For 11 crystals of two elements, we collect here the minimum optical phonon frequency, shear modulus and elastic constant C12 as obtained from optB88-vdW calculations carried out in SIESTA.

```
crystal     structure  min. optical phonon at Γ (cm⁻¹)  shear modulus (GPa)  C12 (GPa)
NaBi           P4/mmm                           106.35                14.94       10.4
Na2Zn          I4/mcm                            79.42                12.52       17.1
Mg2Sn    antifluorite                           176.79                29.49       24.4
WTe2         P6_3/mmc                            21.98                36.62       38.3
NaCu2     cubic Laves                           135.28                36.93       47.8
Ti2Co    antifluorite                           228.59                13.32       96.0
Al3Rh      Cu3Au type                           117.39                38.59       96.3
IrPb           P6/mmm                          −102.66                42.89      100.1
NbP            I4_1md                           173.81               100.83      135.9
TiPt3      Cu3Au type                            91.78               106.73      187.3
IrO2           rutile                           158.20                84.83      271.6
```

The shear modulus ranges from 12.52 GPa for Na2Zn to 106.73 GPa for TiPt3. Crystals with a higher shear modulus tend to have a higher elastic constant C12 as well.

Among the departures from this tendency is Mg2Sn. Its shear modulus of 29.49 GPa exceeds the 13.32 GPa of Ti2Co, whereas its elastic constant C12 (24.4 GPa) is lower than the 96.0 GPa found for Ti2Co. If we separate the 3 crystals that contain sodium from the rest, their mean shear modulus is 21.46 GPa, against 56.66 GPa for the others.

The table reports imaginary phonon frequencies as negative numbers. Wherever such a value appears, the structure is not stable in the form that was computed.